This report covers 13 crystals of two elements. Their band gaps were obtained from r2SCAN0 calculations carried out with the unnamed plane-wave code. Before these calculations, the structures had already been relaxed with PBE. The mean atomic mass is included for reference and is simply worked out from the formula of each crystal.

```
crystal  structure  mean atomic mass (u)  band gap (eV)
YbSe     rock salt                126.01           1.98
CdTe      wurtzite                120.00           2.43
YbS      rock salt                102.56           1.73
CdSe      wurtzite                 95.69           2.42
YbO      rock salt                 94.52           1.46
CdS       wurtzite                 72.23           3.09
CoGe         P2_13                 65.78           0.00
InN       wurtzite                 64.41           1.39
Ta2O5         Cmmm                 63.13           4.66
WO3         P4/nmm                 57.96           2.68
CoSi         P2_13                 43.51           0.00
CoP2        P2_1/c                 40.29           1.71
MgS      rock salt                 28.18           4.96
```

The band gap does not follow the mean atomic mass in any clear way across these crystals. The 3 crystals that contain cobalt have a mean band gap of 0.57 eV, the others one of 2.68 eV.